We calculated the electron affinity, minimum direct gap, ionisation energy and mean nearest-neighbour distance of 12 films that contain gallium. The method was PBE, and the program was VASP. The results are in the table.

```
crystal,crystal structure,film,electron affinity (eV),minimum direct gap (eV),ionisation energy (eV),mean nearest-neighbour distance (Å)
Ga2O3(100),–,"12 Å, Ga at the surface",5.1,1.99,7.0,1.89
Al2Ga3As3P2(100),Imm2,6.0 Å,4.9,0.67,5.3,2.40
GaInCu2O4(11-20),P-3m1,6.4 Å,4.4,0.51,4.9,1.89
Al3Ga2As2P3(11-20),R3m,7.9 Å,4.2,1.52,5.4,2.38
Al2GaAsN2(100),P2_1,5.2 Å,4.1,1.79,5.6,1.97
Al5GaSb6(010),Cm,13.2 Å,4.0,1.14,4.8,2.69
Ga5SbP4(100),Imm2,8.0 Å,4.0,1.17,5.2,2.39
ScGaO3(001),C2/m,5.9 Å,4.0,2.62,6.6,1.88
Al3Ga2As3P2(100),Imm2,4.0 Å,3.7,1.94,5.6,2.35
GaAlN2(11-20),–,"8 Å, Ga at the surface",3.6,2.04,5.7,1.87
AlGa2As2P(010),Imm2,4.0 Å,3.5,1.78,5.3,2.37
AlGaAsN(11-20),R3m,3.5 Å,3.3,2.19,5.4,1.98
```

A larger minimum direct gap generally went with a higher ionisation energy. This was a tendency, not a strict rule. The tendency failed for AlGaAsN(11-20) and Ga2O3(100). AlGaAsN(11-20) had a larger minimum direct gap (2.19 eV against 1.99 eV). But its ionisation energy of 5.4 eV was lower than the 7.0 eV of Ga2O3(100). Of all the crystals, ScGaO3(001) reached the largest minimum direct gap: 2.62 eV. GaInCu2O4(11-20) had the smallest minimum direct gap: 0.51 eV.